### Calculated minimum direct gap, refractive index at 193 nm and reflectance at 589 nm of crystals that contain aluminium

The table below lists the minimum direct gap, refractive index at 193 nm and reflectance at 589 nm of 8 crystals that contain aluminium, which I calculated with HSE06 in VASP. Calculations of this kind cannot tell whether every crystal listed here can be synthesised, and some are known only as computed structures.

```
crystal	structure	minimum direct gap (eV)	refractive index at 193 nm	reflectance at 589 nm (%)
AlCuS2	P6_3/mmc	2.8	2.836	18.04
Li2AlGaSe4	I-4	3.6	2.831	15.59
AlGaTeS2	Pmm2	3.3	2.719	17.95
La2ScAlO6	R-3	6.2	2.648	11.55
Al3B3SbP2N3	P31m	1.3	2.506	22.81
La2AlGaO6	R-3	6.0	2.475	11.16
AlCuSe2	P6_3/mmc	2.2	2.390	20.39
AlCuO2	P6_3/mmc	4.0	1.556	12.19
```

I obtain the largest minimum direct gap for La2ScAlO6, with 6.2 eV, and the smallest for Al3B3SbP2N3, with 1.3 eV. As a rule, though with some exceptions, I find a lower reflectance at 589 nm for crystals whose minimum direct gap is larger. The tendency does not hold for La2ScAlO6 and La2AlGaO6. The minimum direct gap of La2ScAlO6 is larger (6.2 eV, against 6.0 eV for La2AlGaO6). Its reflectance at 589 nm is higher (11.55 %, against 11.16 %). Separating the 3 crystals that contain oxygen from the rest gives mean minimum direct gaps of 5.4 eV and 2.6 eV, respectively.